### Calculated density of states near the Fermi level and change in volume per atom for point defects in crystals that contain silver

Calculations with PBEsol in VASP 6.6.1 were carried out for 11 point defects in crystals that contain silver. The table lists the resulting density of states near the Fermi level and change in volume per atom.

| crystal | crystal structure | defect | DOS within 0.4 eV of the Fermi level (states/eV per atom) | change in volume (%) |
|---|---|---|---|---|
| Ti2Ag | I4/mmm | Pt-doped, cell of 27 atoms | 0.7 | −0.665 |
| SrAg2 | Imma | Zr-doped, cell of 24 atoms | 0.6 | −3.190 |
| Ta2Al5Ag | P4/mmm | Hg-doped, cell of 32 atoms | 0.5 | 0.944 |
| Al2CoAg | P4/mmm | 25% Ge, −2.4% biaxial strain in the (001) plane | 0.5 | 2.821 |
| CaAgGe | P-62m | 11.1% In | 0.5 | 1.163 |
| Ag2AuSn | P3m1 | 5.56% Cd | 0.4 | 0.704 |
| Na3In2Ag | Fd-3m | Zn-doped, cell of 24 atoms | 0.3 | −0.161 |
| Li2InAg | F-43m | Cu-doped, cell of 32 atoms | 0.3 | −1.403 |
| Li3Ag3Sn2 | Pmmm | 16.7% Zn | 0.3 | −0.493 |
| In2Ag9Sn | P-3m1 | 25% Hg | 0.3 | −0.111 |
| BaMgAgGe2 | I-4m2 | Sn-doped, cell of 25 atoms | 0.3 | 1.815 |

The largest change in volume per atom in the table belonged to Al2CoAg with 25% Ge, at 2.821 %, and the smallest to Zr-doped SrAg2, at −3.190 %. The data showed no consistent trend between the density of states near the Fermi level and the change in volume per atom.